### Density and static permittivity computed for crystals that contain tin

Here are 16 crystals that contain tin. For each I give the density and static permittivity as I calculated them at the r2SCAN+D3(BJ)-ATM level with the unnamed plane-wave code.

| crystal | structure | density (g/cm³) | static relative permittivity |
|---|---|---|---|
| ZnSnO3 | R3c | 6.89 | 15.49 |
| SnO2 | I-42d | 3.86 | 5.42 |
| SnS2 | P4_2/nmc | 3.88 | 9.95 |
| MgCdSn2P4 | I-4 | 4.14 | 11.70 |
| GeSn3S8 | I-42m | 3.77 | 9.59 |
| Sr4TiSnO8 | C2/m | 5.43 | 24.00 |
| TiSnO4 | I4_1md | 5.69 | 81.90 |
| Sr2HfSnO6 | Fm-3m | 6.95 | 55.66 |
| MgZn3SiSnO8 | R3m | 5.59 | 12.90 |
| HfZn2SnO6 | R3 | 7.63 | 16.29 |
| SnO2 | Pbcn | 7.07 | 11.61 |
| Zn2SiSnO6 | R3 | 6.37 | 16.89 |
| Mg2Zn2SiSnO8 | Imm2 | 5.16 | 11.70 |
| GeSnS4 | I4_1/a | 3.64 | 9.09 |
| Sr2SnO4 | Cmce | 5.76 | 17.27 |
| Mg3ZnSiSnO8 | R3m | 4.72 | 10.40 |

- HfZn2SnO6 comes out on top in density at 7.63 g/cm³, while GeSnS4 sits at the bottom with 3.64 g/cm³.
- I see a general trend: a higher density usually comes with a higher static permittivity.
- Compare SnO2 (Pbcn) with Sr4TiSnO8. The density of SnO2 (Pbcn) is 7.07 g/cm³, that of Sr4TiSnO8 5.43 g/cm³, but the static permittivity of SnO2 (Pbcn), 11.61, is lower than that of Sr4TiSnO8, 24.00.
- Take TiSnO4 and Sr2SnO4: the density hardly differs (5.69 g/cm³ against 5.76 g/cm³), while the static permittivity goes from 81.90 to 17.27.